Calculated change in volume per atom and gap between filled and empty levels of nitrogen-doped crystals

Listed below are change in volume per atom and gap between filled and empty levels of 20 nitrogen-doped crystals. Every value was calculated with r2SCAN using the unnamed plane-wave code.

\begin{tabular}{lrrrr}
\hline
crystal & crystal structure & defect & change in volume (\%) & gap between filled and empty levels (eV) \\
\hline
Lu2TaNbO8 & P2 & N-doped, cell of 24 atoms & 0.647 & 1.249 \\
LiNbO3 & R3c & N-doped, cell of 40 atoms & 0.564 & 1.142 \\
Ti3O & P-31c & N-doped, cell of 48 atoms & 0.088 & 0.000 \\
TiSiC2 & R3m & N-doped, cell of 48 atoms & -0.352 & 0.000 \\
Cu2GeSe2S & Cmc2\_1 & N-doped, cell of 36 atoms & -2.972 & 0.000 \\
MgVO3 & Cmcm & N-doped, cell of 40 atoms & 0.048 & 0.863 \\
CdHg2Te2Se & P3m1 & N-doped, cell of 24 atoms & -5.200 & 0.000 \\
CoSO4 & Cmcm & N-doped, cell of 36 atoms & -0.505 & 0.631 \\
ZrSe2 & P2\_1/c & N-doped, cell of 24 atoms & -1.849 & 0.000 \\
CaCO3 & R-3c & N-doped, cell of 40 atoms & 0.624 & 2.318 \\
In5AgSe4S4 & P-42m & N-doped, cell of 28 atoms & -2.377 & 0.374 \\
ZrO2 & I4\_1/amd & N-doped, cell of 30 atoms & 0.633 & 1.474 \\
Mg2ZnO3 & P-3m1 & N-doped, cell of 24 atoms & 0.658 & 0.000 \\
MgZnO2 & P4/mmm & N-doped, cell of 32 atoms & 0.274 & 0.358 \\
HfSi4C5 & I-4 & N-doped, cell of 40 atoms & -0.579 & 0.000 \\
ZrHf3O8 & Pmm2 & N-doped, cell of 24 atoms & 0.765 & 0.932 \\
AlHO2 & Pa-3 & N-doped, cell of 32 atoms & 1.873 & 1.999 \\
K3NbO8 & I-42m & N-doped, cell of 24 atoms & 1.193 & 2.028 \\
Ba2LaRuO6 & R-3 & N-doped, cell of 30 atoms & 0.495 & 0.379 \\
VAg3O4 & C2/c & N-doped, cell of 32 atoms & -0.802 & 0.000 \\
\hline
\end{tabular}

N-doped AlHO2 shows the largest change in volume per atom here (1.873 %), N-doped CdHg2Te2Se the smallest (−5.200 %). In most cases, the change in volume per atom is larger where the gap between filled and empty levels is larger. Against the trend, the change in volume per atom of N-doped MgVO3 (0.048 %) is smaller than that of N-doped Mg2ZnO3 (0.658 %), even though the gap between filled and empty levels of N-doped MgVO3 is larger, 0.863 eV against 0.000 eV. The same kind of exception occurs for N-doped In5AgSe4S4 against N-doped Ti3O. With 0.374 eV, N-doped In5AgSe4S4 has the larger gap between filled and empty levels of the two (0.000 eV for N-doped Ti3O), while its change in volume per atom of −2.377 % is smaller than the 0.088 % of N-doped Ti3O.